## Values of defect formation energy, outward shift of the neighbours and maximum shift of a host atom in a set of point defects in crystals that contain magnesium

All entries in the table come from PET-OMat-S+D3(BJ) calculations in UPET 0.3.1 and give the defect formation energy, outward shift of the neighbours and maximum shift of a host atom of 13 point defects in crystals that contain magnesium.

\begin{tabular}{lrrrrr}
\hline
crystal & crystal structure & defect & defect formation energy (eV) & mean outward shift of neighbours (Å) & max. shift of a host atom (Å) \\
\hline
MgZn2O3 & P6\_3mc & Zn vacancy (site 1 of 2), cell of 47 atoms & 5.4 & 0.193 & 0.3 \\
Mg3Zn2CdO6 & P3m1 & Zn vacancy (site 2 of 2), cell of 35 atoms & 5.3 & 0.350 & 0.4 \\
Mg3ZnO4 & P-42m & Zn vacancy, −1\% biaxial strain in the (001) plane, cell of 31 atoms & 6.3 & 0.218 & 0.2 \\
MgO & rock salt & Mg vacancy, cell of 31 atoms & 8.9 & 0.088 & 0.1 \\
MgCd2Te2Se & P3m1 & Te vacancy (next to 4 Cd), cell of 23 atoms & 2.4 & -0.186 & 0.9 \\
MgZnO2 & P3m1 & Mg-on-Zn antisite, cell of 36 atoms & -2.5 & -0.019 & 0.0 \\
MgZn2CdO4 & Pm & Mg vacancy, cell of 31 atoms & 8.1 & 0.419 & 1.0 \\
MgZn4Cd3O8 & Cm & Zn vacancy (site 3 of 3), cell of 31 atoms & 5.7 & 0.156 & 0.4 \\
MgGeN2 & P3m1 & Ge-on-Mg antisite, cell of 36 atoms & 1.7 & -0.134 & 0.2 \\
MgZn2CdTe2Se2 & Cmm2 & Zn vacancy, cell of 31 atoms & 2.4 & -0.219 & 0.4 \\
Sr2MgB2S6 & C2/m & Sr vacancy, cell of 32 atoms & 5.9 & 0.065 & 1.0 \\
MgScGaO4 & R3m & Sc vacancy, cell of 27 atoms & 13.6 & 0.247 & 0.4 \\
MgZn5S6 & Cm & S vacancy (site 1 of 6), cell of 35 atoms & 3.9 & -0.265 & 0.5 \\
\hline
\end{tabular}

Values of outward shift of the neighbours range from -0.265 Å for the S vacancy in MgZn5S6 to 0.419 Å for the Mg vacancy in MgZn2CdO4. A higher defect formation energy mostly goes with a larger outward shift of the neighbours, though not in every case.

Compared with the Zn vacancy in Mg3Zn2CdO6, the Mg vacancy in MgO has a higher defect formation energy (8.9 eV versus 5.3 eV) and yet a smaller outward shift of the neighbours (0.088 Å versus 0.350 Å). For the 8 crystals that contain oxygen, the mean outward shift of the neighbours comes to 0.206 Å. The other crystals average -0.148 Å. All defects are treated as neutral. Their energies are given for exchange of atoms with the pure elements.